The table holds maximum shift of a host atom and outward shift of the neighbours for 8 point defects in crystals that contain osmium. The values come from r2SCAN calculations run in the unnamed code.

| crystal | crystal structure | defect | max. shift of a host atom (Å) | mean outward shift of neighbours (Å) |
|---|---|---|---|---|
| Os | hcp | Os vacancy, cell of 35 atoms | 0.0 | 0.00 |
| Pt4Os | R-3m | Os vacancy, cell of 34 atoms | 0.1 | -0.01 |
| OsMo3 | Pm-3n | Mo vacancy, cell of 31 atoms | 0.1 | -0.05 |
| CsOs2O6 | Fd-3m | Cs vacancy, cell of 35 atoms | 0.1 | 0.04 |
| OsAs2 | Pnnm | As-on-Os antisite, cell of 24 atoms | 0.2 | 0.11 |
| LaOs4As12 | Im-3 | As vacancy, cell of 33 atoms | 0.2 | 0.14 |
| Os3Sn15O14 | Cm | Sn vacancy (site 5 of 11), cell of 31 atoms | 0.4 | 0.20 |
| Al13Os4 | C2/m | Al vacancy (site 4 of 7), cell of 33 atoms | 0.5 | -0.10 |

In this table, maximum shift of a host atom and outward shift of the neighbours show no clear relation. The largest outward shift of the neighbours in the table belongs to the Sn vacancy in Os3Sn15O14 (0.20 Å), the smallest to the Al vacancy in Al13Os4 (-0.10 Å).